# Data set: volume per atom, shear modulus and elastic constant C11 of crystals that contain titanium

For 8 crystals that contain titanium, we report the volume per atom, shear modulus and elastic constant C11 as obtained from calculations with SevenNet-l3i5, run in SevenNet. The mean atomic mass in the table is not a result of the calculations but follows directly from the chemical formula.

| crystal | structure | mean atomic mass (u) | volume per atom (Å³) | shear modulus (GPa) | C11 (GPa) |
|---|---|---|---|---|---|
| Ti2CuPt | P4/mmm | 89 | 15.2 | 19.4 | 155 |
| TiAl2Ni | P3m1 | 40 | 14.9 | 22.8 | 116 |
| TiAl5CoMo | P4/mmm | 42 | 14.8 | 22.7 | 161 |
| TiCo6SiGe5 | P-6m2 | 61 | 12.8 | 68.4 | 252 |
| Hf4TiC5 | R-3m | 82 | 12.1 | 174.6 | 475 |
| TiAlCo8W2 | P3m1 | 76 | 12.0 | 59.4 | 339 |
| TiTa2Co9 | P-3m1 | 78 | 12.0 | 71.3 | 320 |
| Zr2Hf2TiO10 | R-3m | 50 | 10.8 | 93.0 | 357 |

Among the crystals listed, the highest elastic constant C11 belongs to Hf4TiC5 (475 GPa) and the lowest elastic constant C11 to TiAl2Ni (116 GPa). As a rule, though not without exceptions, the crystals whose shear modulus is higher are also those whose elastic constant C11 is higher. One departure from this trend is TiAl2Ni: its shear modulus of 22.8 GPa is higher than that of Ti2CuPt (19.4 GPa), yet its elastic constant C11, 116 GPa, is lower than the 155 GPa of Ti2CuPt. For the 3 crystals that contain aluminium, the mean elastic constant C11 comes to 205 GPa, against 312 GPa for the other entries.